### Crystals that contain hafnium: elastic constant C12, density and shear modulus

For 8 crystals that contain hafnium, the elastic constant C12, density and shear modulus given below were calculated with SevenNet-l3i5+D3(BJ), using SevenNet 0.13.0.

```
crystal     structure  C12 (GPa)  density (g/cm³)  shear modulus (GPa)
Cs2HfI3Cl3        R3m        8.4             4.42                    5
HfO2         P4_2/nmc      229.7            10.57                   67
HfTiS4          P-3m1       31.4             4.93                   32
RbHf2AlS6      P4/mmm       54.3             4.42                   32
Hf2SiGeO8       I-4m2       80.3             7.20                   94
HfTiZn2O6          R3      160.8             6.86                   70
ZrHfSiGeO8        I-4      185.0             6.77                   89
Ba2HfTiSe6      Fm-3m       38.1             6.06                   25
```

The elastic constant C12 ranges from 8.4 GPa for Cs2HfI3Cl3 to 229.7 GPa for HfO2. The elastic constant C12 and the density tend to increase together across the table. Contrary to this tendency, the density of ZrHfSiGeO8 (6.77 g/cm³) is lower than that of Hf2SiGeO8 (7.20 g/cm³), even though the elastic constant C12 of ZrHfSiGeO8 (185.0 GPa) is higher than that of Hf2SiGeO8 (80.3 GPa). Averaged over the 4 crystals that contain oxygen, the elastic constant C12 is 163.9 GPa. Over the other crystals it is 33.0 GPa.